The table gives calculated values of the basal-plane product of resistivity and mean free path and basal-plane Drude plasma energy for 8 crystals of two elements. The calculations were done in SIESTA 5.4.2 with RPBE. The crystal structures used here had been relaxed beforehand with a different method, PBEsol. The mean atomic mass is included for comparison. It is found from the formula rather than from the calculations.

\begin{tabular}{lrrr}
\hline
crystal & basal-plane product of resistivity and mean free path (×10⁻¹⁶ Ω m²) & basal-plane Drude plasma energy (eV) & mean atomic mass (u) \\
\hline
Li3Zn2 (R-3m) & 8.6 & 7.3 & 30.32 \\
Li3Ga2 (R-3m) & 14.1 & 6.0 & 32.05 \\
Li3In2 (R-3m) & 15.3 & 5.8 & 50.09 \\
MoC (WC type) & 15.2 & 4.4 & 53.98 \\
WC (WC type) & 25.2 & 3.2 & 97.93 \\
InAg2 (R-3m) & 8.0 & 9.0 & 110.19 \\
Ag2Bi (R-3m) & 11.0 & 7.7 & 141.57 \\
AuPt (P4/mmm) & 7.1 & 7.2 & 196.03 \\
\hline
\end{tabular}

InAg2 has the highest basal-plane Drude plasma energy in the table (9.0 eV), while the lowest basal-plane Drude plasma energy belongs to WC (3.2 eV). Crystals with a larger basal-plane product of resistivity and mean free path mostly have a lower basal-plane Drude plasma energy, although this is a tendency and not a strict rule. Ag2Bi departs from this tendency: its basal-plane product of resistivity and mean free path is larger than that of AuPt (11.0 ×10⁻¹⁶ Ω m² against 7.1 ×10⁻¹⁶ Ω m²), yet its basal-plane Drude plasma energy is higher (7.7 eV against 7.2 eV).